Table of maximum shift of a host atom and maximum atomic spin moment for point defects in crystals that contain silicon

Each row of the table is one of 11 point defects in crystals that contain silicon, with its maximum shift of a host atom and maximum atomic spin moment as obtained from r2SCAN calculations in VASP.

| crystal | crystal structure | defect | max. shift of a host atom (Å) | max. spin moment of an atom (μB) |
|---|---|---|---|---|
| Si3GeO8 | C2 | F interstitial, cell of 25 atoms | 0.79 | 0.601 |
| CaLi2SiO4 | I-42m | Ca vacancy, cell of 31 atoms | 0.14 | 0.279 |
| Zr3Si3N8 | R3 | N interstitial, cell of 29 atoms | 0.28 | 0.098 |
| Si2Ge3SnN8 | Pm | N vacancy (site 1 of 8), cell of 27 atoms | 0.61 | 0.175 |
| BeSiAs2 | I-42d | As vacancy, cell of 31 atoms | 0.39 | 0.136 |
| Zr3SiO8 | Cmmm | Zr vacancy (site 1 of 2), cell of 23 atoms | 0.24 | 0.757 |
| Si3GeSn2N8 | Pm | H interstitial, cell of 29 atoms | 0.52 | 0.156 |
| Si5SnC6 | P3m1 | Si interstitial, cell of 49 atoms | 1.04 | 0.475 |
| SiGeO4 | P-42_1m | Ge vacancy, cell of 23 atoms | 0.12 | 0.498 |
| Si5GeN8 | Pm | Si-on-N antisite (site 8 of 8), cell of 28 atoms | 0.46 | 0.258 |
| Si5C3 | P-43m | C interstitial, cell of 33 atoms | 0.69 | 0.376 |

For these crystals, the maximum shift of a host atom does not follow the maximum atomic spin moment in any clear way. The 3 crystals that contain tin have a mean maximum shift of a host atom of 0.72 Å, against 0.39 Å for the rest.